The density and lattice parameter a shown here for 7 crystals of space group P2_1 that contain silicon were obtained by calculation, with PBE as the method and GPAW 26.7.0 as the program.

```
crystal   density (g/cm³)  a (Å)
FeNiSi2               6.3  4.464
NiRuSi2               7.3  4.610
FePtSi2              10.0  4.620
FePdSi2               7.2  4.649
MnMoSi2               6.4  4.751
PdPtSiGe             10.4  5.765
ZrTiSiGe              5.9  6.828
```

No crystal in the table exceeds ZrTiSiGe in lattice parameter a, which reaches 6.828 Å there, and none falls below FeNiSi2, at 4.464 Å. In this set, the lattice parameter a does not follow the density in any recognisable way. Averaged over the 3 crystals that contain iron, the lattice parameter a comes to 4.578 Å. For the remaining crystals the mean is 5.489 Å.